Calculated minimum direct gaps for crystals that contain sulfur

Calculated data: minimum direct gaps of 16 crystals that contain sulfur. Method: LDA. Program: GPAW 26.7.0. Before these calculations, all structures had been relaxed with PBE+D3(BJ). The mean atomic mass is given for reference. It follows directly from the formula.

| crystal | structure | mean atomic mass (u) | minimum direct gap (eV) |
|---|---|---|---|
| In2SeS | Pm | 85.2 | 0.262 |
| ZrHfSe2S2 | Cm | 82.0 | 0.344 |
| PtSnSe2S2 | P2/m | 89.3 | 0.494 |
| Ga4Se3S | P3m1 | 68.5 | 0.771 |
| SnSeS | Cm | 76.6 | 0.772 |
| SnSeS | P2/m | 76.6 | 0.776 |
| Sn5Se2S8 | P-3m1 | 67.2 | 0.985 |
| WMo3Se5S3 | Pm | 80.2 | 1.054 |
| W3MoSe7S | P3m1 | 102.7 | 1.125 |
| Mo2SeS3 | Pmn2_1 | 61.2 | 1.245 |
| ZrHf2S6 | P-3m1 | 71.2 | 1.330 |
| WSeS | Cm | 98.3 | 1.347 |
| ZrHf2S6 | P-31m | 71.2 | 1.385 |
| W2SeS3 | Cm | 90.5 | 1.478 |
| WMo2S6 | P3m1 | 63.1 | 1.557 |
| MoSeS | P6_3mc | 69.0 | 1.576 |

The largest minimum direct gap is that of MoSeS, at 1.576 eV. The smallest minimum direct gap is that of In2SeS, at 0.262 eV. In this table, mean atomic mass and minimum direct gap show no clear relation. The mean atomic mass is almost equal for Ga4Se3S (68.5 u) and MoSeS (69.0 u). The minimum direct gap is not: 0.771 eV against 1.576 eV.